The entries in the table are the change in volume per atom and distance to the site's neighbours of 21 lead-doped crystals, computed with r2SCAN in VASP.

```
crystal,crystal structure,defect,change in volume (%),mean distance to neighbours (Å)
In,bcc,"Pb-doped, cell of 32 atoms",0.795,3.3481
In4Te3,R-3m,"Pb-doped, cell of 28 atoms",1.303,3.2235
CaAl2,cubic Laves,"Pb-doped, cell of 24 atoms",2.351,2.9808
TlCl,rock salt,"Pb-doped, cell of 32 atoms",-0.630,2.9673
GaIn3Sb4,I-42m,"Pb-doped, cell of 32 atoms",2.678,2.9508
In4Sb3As,P-43m,"Pb-doped, cell of 32 atoms",1.220,2.9172
InCuSe2,I-42d,"Pb-doped, cell of 32 atoms",5.146,2.9075
CdAs2,I4_122,"Pb-doped, cell of 24 atoms",1.907,2.8990
Al5Mo,R-3c,"Pb-doped, cell of 36 atoms",2.229,2.8800
AlGaSbAs,Pmm2,"Pb-doped, cell of 32 atoms",2.522,2.8436
GaInSbAs,R3m,"Pb-doped, cell of 28 atoms",1.584,2.8208
AlRu,CsCl type,"Pb-doped, cell of 32 atoms",2.577,2.7913
GaInAs2,P-4m2,"Pb-doped, cell of 32 atoms",2.960,2.7820
AlGa5Sb2As4,Cm,"Pb-doped, cell of 24 atoms",3.899,2.7624
Al4As3P,P-43m,"Pb-doped, cell of 32 atoms",2.618,2.7445
TaNb3P4,C2,"Pb-doped, cell of 32 atoms",2.490,2.7168
Na2MgC2O6,R-3,"Pb-doped, cell of 44 atoms",3.824,2.6146
FeCo2Si,Heusler,"Pb-doped, cell of 32 atoms",3.652,2.5685
ScAlGaN3,P3m1,"Pb-doped, cell of 24 atoms",3.812,2.3341
BiFeO3,R3c,"Pb-doped, cell of 30 atoms",5.661,2.2817
Si6GeC5,P31m,"Pb-doped, cell of 36 atoms",3.001,2.2616
```

Of the crystals listed, Pb-doped In has the largest distance to the site's neighbours, 3.3481 Å, and Pb-doped Si6GeC5 the smallest, 2.2616 Å. On the whole, the change in volume per atom is smaller where the distance to the site's neighbours is larger. Pb-doped InCuSe2 and Pb-doped TaNb3P4 go against this trend. Pb-doped InCuSe2 has the larger distance to the site's neighbours of the two (2.9075 Å against 2.7168 Å), yet its change in volume per atom, 5.146 %, is larger than that of Pb-doped TaNb3P4, 2.490 %. With 2.9172 Å and 2.9075 Å, Pb-doped In4Sb3As and Pb-doped InCuSe2 are close in distance to the site's neighbours, yet their change in volume per atom is 1.220 % and 5.146 % respectively.